For 11 crystals that contain niobium, the following table gives the minimum direct gaps as calculated with HSE03 in VASP. The atomic positions and cell shapes were relaxed in advance, using r2SCAN. Unlike the other columns, the mean atomic mass needs no calculation: it comes straight from the formula.

```
crystal            mean atomic mass (u)  minimum direct gap (eV)
K2TaNbO6 (P4mm)                    44.8                    3.507
NbBiO4 (Cmmm)                      61.0                    2.190
ScNbPb2O6 (Pmm2)                   64.8                    3.281
ScNbO4 (P-4m2)                     33.6                    3.172
Li2NbBiO6 (Fm-3m)                  41.2                    2.224
LuNbO4 (P-4m2)                     55.3                    3.075
LaNbO4 (P-4m2)                     49.3                    3.101
NbInO4 (P2/c)                      45.3                    4.529
NbAlO4 (P-4m2)                     30.6                    3.264
Li2TaNbO6 (Fm-3m)                  38.4                    3.068
Li2NbVO6 (Fm-3m)                   25.4                    1.482
```

We looked for a connection between the mean atomic mass and the minimum direct gap in these data, but there is no clear one. The 3 crystals that contain lithium have a mean minimum direct gap of 2.258 eV. The others average 3.265 eV. Of all the crystals in the table, NbInO4 has the largest minimum direct gap at 4.529 eV, while Li2NbVO6 has the smallest minimum direct gap at 1.482 eV.